Using VASP with TPSS, I obtained volume per atom, formation energy and band gap for 17 crystals that contain yttrium. These are listed in the table.

| crystal | volume per atom (Å³) | formation energy (eV/atom) | band gap (eV) |
|---|---|---|---|
| Y4AsPSe3 (P-6m2) | 27.6 | −1.50 | 0.00 |
| YB2C2 (P4/mbm) | 10.2 | −0.57 | 0.00 |
| LuYO3 (cubic perovskite) | 14.2 | −2.90 | 1.04 |
| Y4Ti3SnO14 (R-3m) | 12.1 | −3.23 | 3.11 |
| YBO3 (cubic perovskite) | 8.3 | −2.41 | 2.96 |
| Y4Hf3SnO14 (R-3m) | 13.0 | −3.39 | 3.61 |
| YB6 (Pm-3m) | 9.8 | −0.43 | 0.00 |
| YTiO3 (cubic perovskite) | 11.6 | −3.07 | 0.00 |
| Y2Si2O7 (C2/m) | 13.2 | −3.33 | 5.14 |
| Y4As2Se3 (P-6m2) | 27.8 | −1.52 | 0.00 |
| YAlO3 (R-3c) | 10.2 | −3.44 | 5.14 |
| YGaN2 (P-4m2) | 14.8 | −0.82 | 0.39 |
| Y4P2Se3 (P-6m2) | 27.0 | −1.47 | 0.00 |
| YAlO3 (I4/mcm) | 10.1 | −3.42 | 3.69 |
| Y4HfTi2SnO14 (C2/m) | 12.4 | −3.28 | 3.09 |
| YAlO3 (P6_3/mmc) | 11.9 | −3.34 | 3.68 |
| Y5InN6 (P2/m) | 14.4 | −1.49 | 0.68 |

I separated the 10 crystals that contain oxygen from the rest. Their mean band gap is 3.15 eV, that of the rest 0.15 eV. In most cases a larger band gap goes along with a lower formation energy. Y5InN6 and YTiO3 are an exception. Y5InN6 has the larger band gap (0.68 eV against 0.00 eV). Yet its formation energy is higher, at −1.49 eV/atom against −3.07 eV/atom.